# Crystals that contain arsenic: calculated effective hole mass and mean nearest-neighbour distance

Here you find 13 crystals that contain arsenic with their effective hole mass and mean nearest-neighbour distance, each calculated with r2SCAN+D3(BJ) in VASP.

| crystal | structure | hole mass (mₑ) | mean nearest-neighbour distance (Å) |
|---|---|---|---|
| GaIn2As2P | I-4m2 | 0.10 | 2.5079 |
| AsPTe3 | C2/m | 0.13 | 2.6459 |
| AlGa4As4P | I-4m2 | 0.18 | 2.4191 |
| MgGeAs2 | I-42d | 0.20 | 2.4703 |
| BAs | zinc blende | 0.22 | 2.0640 |
| InBAsN | Amm2 | 0.25 | 1.7247 |
| GeAs | C2/m | 0.28 | 2.4476 |
| BiAsTeSe2 | R3m | 0.28 | 2.8387 |
| Al4AsP3 | R3m | 0.37 | 2.3682 |
| SnPbAs2 | R3m | 0.39 | 2.6474 |
| SbAs3Se6 | Pmc2_1 | 0.62 | 2.4706 |
| AsI3 | R-3 | 1.33 | 2.6694 |
| AsPO4 | Pnma | 3.46 | 1.5760 |

The mean nearest-neighbour distance is largest for BiAsTeSe2, at 2.8387 Å, and smallest for AsPO4, at 1.5760 Å. If you sort by effective hole mass, the mean nearest-neighbour distances come out with no clear pattern. Whether all of these crystals can be made is a question these calculations do not answer. Some exist only on paper.